Crystals that contain lanthanum compared by formation energy, band gap and mean nearest-neighbour distance

The values of formation energy, band gap and mean nearest-neighbour distance in this table are calculated, not measured. They come from MS2 runs in VASP 6.6.1 for 18 crystals that contain lanthanum. Mean atomic masses are taken from the formulas.

| crystal | structure | mean atomic mass (u) | formation energy (eV/atom) | band gap (eV) | mean nearest-neighbour distance (Å) |
|---|---|---|---|---|---|
| LaB6 | Pm-3m | 29.11 | -0.57 | 0.0 | 1.85 |
| NaLaTi2O6 | I-42m | 35.36 | -3.23 | 2.5 | 2.06 |
| KLaTi2O6 | I-42m | 36.97 | -3.22 | 2.3 | 2.09 |
| KLaZrTiO6 | I-4 | 41.31 | -3.29 | 3.0 | 2.11 |
| LaAlO3 | cubic perovskite | 42.78 | -3.55 | 3.7 | 2.04 |
| LaAl6 | Pm-3m | 42.97 | 0.48 | 0.0 | 2.68 |
| LaScO3 | R-3c | 46.37 | -3.72 | 4.6 | 2.15 |
| LaScO3 | P-6m2 | 46.37 | -3.38 | 1.8 | 2.22 |
| LaNbO4 | P-4m2 | 49.30 | -2.91 | 1.6 | 2.17 |
| LaYO3 | P3m1 | 55.16 | -3.65 | 4.3 | 2.32 |
| LaYO3 | R-3c | 55.16 | -3.63 | 4.7 | 2.25 |
| LaMg2 | cubic Laves | 62.51 | -0.13 | 0.0 | 3.26 |
| LaLuO3 | R-3c | 72.38 | -3.61 | 4.2 | 2.22 |
| Ca2La | cubic Laves | 73.02 | 0.30 | 0.0 | 3.79 |
| La2Br3Cl3 | P-6 | 77.99 | -2.39 | 4.0 | 3.01 |
| LaGa6 | Pm-3m | 79.61 | 0.25 | 0.0 | 2.54 |
| CsLaS2 | R-3m | 83.98 | -2.03 | 2.8 | 3.07 |
| LaBr3 | P6_3/m | 94.66 | -2.22 | 3.7 | 3.09 |

Ca2La has the largest mean nearest-neighbour distance in the table, at 3.79 Å. LaB6 has the smallest, at 1.85 Å. A higher mean atomic mass usually goes with a larger mean nearest-neighbour distance here. This is a tendency, not a strict rule.

LaLuO3 has a higher mean atomic mass than LaAl6, at 72.38 u against 42.97 u. Yet its mean nearest-neighbour distance is smaller, at 2.22 Å against 2.68 Å. LaGa6 too goes against the tendency when set beside LaMg2. It has the higher mean atomic mass of the two, 79.61 u compared with 62.51 u for LaMg2. Its mean nearest-neighbour distance, 2.54 Å, is smaller than the 3.26 Å found for LaMg2. LaLuO3 and Ca2La have nearly the same mean atomic mass, at 72.38 u and 73.02 u. Their mean nearest-neighbour distance differs clearly, at 2.22 Å and 3.79 Å.